Each row of the table below is one of 8 films with (100) faces. The columns give the density of states near the Fermi level and work function, which we calculated with PBE in GPAW with local orbitals. Before these calculations, the crystal structures had been relaxed with PBEsol.

```
crystal        crystal structure    film  DOS within 0.2 eV of the Fermi level (states/eV per atom)  work function (eV)
TiSi(100)                   Pnma  16.1 Å                                                       0.49                2.91
Zr3Cu2Rh(100)               Cmmm   9.1 Å                                                       1.16                3.71
Co2C(100)                   Pnnm   6.5 Å                                                       1.35                4.13
PtBi2(100)                I4/mmm   6.8 Å                                                       0.57                4.26
HgTe(100)                  I-4m2  11.8 Å                                                       0.33                4.48
ZrPtGe2(100)              Pmn2_1   4.1 Å                                                       0.59                4.50
OsB2(100)                   Pmmn   8.6 Å                                                       0.24                5.09
IrO2(100)                 rutile   6.7 Å                                                       0.77                6.33
```

In this set of crystals, the work function told us little about the density of states near the Fermi level. We saw no clear pattern between them. The highest density of states near the Fermi level in the table belonged to Co2C(100), with 1.35 states/eV per atom, and the lowest to OsB2(100), with 0.24 states/eV per atom.